# Calculated work function, density of states near the Fermi level and surface energy for films with (11-20) faces that contain carbon

Below are the work function, density of states near the Fermi level and surface energy for 7 films with (11-20) faces that contain carbon. All values come from r2SCAN calculations that I ran in VASP.

```
crystal           crystal structure   film  work function (eV)  DOS within 0.2 eV of the Fermi level (states/eV per atom)  surface energy (J/m²)
Ti2GaC(11-20)              P6_3/mmc  4.6 Å                 3.7                                                        0.7                    2.5
TaMoCN(11-20)                 P-6m2  4.4 Å                 4.0                                                        0.6                    2.9
TaNbCN(11-20)                  P3m1  9.0 Å                 4.2                                                        0.5                    3.1
Si2GeSnC2(11-20)               P3m1  7.0 Å                 4.9                                                        0.4                    1.2
Ge5C(11-20)                    P3m1  5.7 Å                 4.8                                                        0.3                    0.6
Si4C(11-20)                     R3m  7.0 Å                 5.0                                                        0.1                    1.0
Si5C3(11-20)                   P3m1  4.8 Å                 4.7                                                        0.1                    1.6
```

I see a tendency for the work function to run against the density of states near the Fermi level: where the density of states near the Fermi level is higher, the work function is mostly smaller. I find that Si2GeSnC2(11-20) and Si5C3(11-20) break the tendency. Si2GeSnC2(11-20) has the higher density of states near the Fermi level (0.4 states/eV per atom to 0.1 states/eV per atom), while its work function, 4.9 eV, is larger than that of Si5C3(11-20), 4.7 eV. Mean density of states near the Fermi level: 0.2 states/eV per atom for the 3 crystals that contain silicon, 0.5 states/eV per atom for the others.